Summary of densities of states near the Fermi level across crystals that contain boron

The table lists densities of states near the Fermi level for 8 crystals that contain boron, calculated with TPSS in VASP 6.6.1. These calculations use structures previously relaxed with PBEsol. The mean atomic mass is not a calculated result. It follows from the formula.

| crystal | structure | DOS within 0.2 eV of the Fermi level (states/eV per atom) | mean atomic mass (u) |
|---|---|---|---|
| LaB6 | Pm-3m | 0.125 | 29.1 |
| ZnGeB4 | Pmmm | 0.207 | 30.2 |
| NiB | Cmcm | 0.281 | 34.8 |
| Ni2B | I4/mcm | 0.598 | 42.7 |
| AlMoB | Cmcm | 0.230 | 44.6 |
| AgSiB | P6_3/mmc | 0.144 | 48.9 |
| NbB | Cmcm | 0.235 | 51.9 |
| AlInB2Sb4 | Cm | 0.125 | 81.3 |

In this set, the density of states near the Fermi level does not follow the mean atomic mass in any clear way.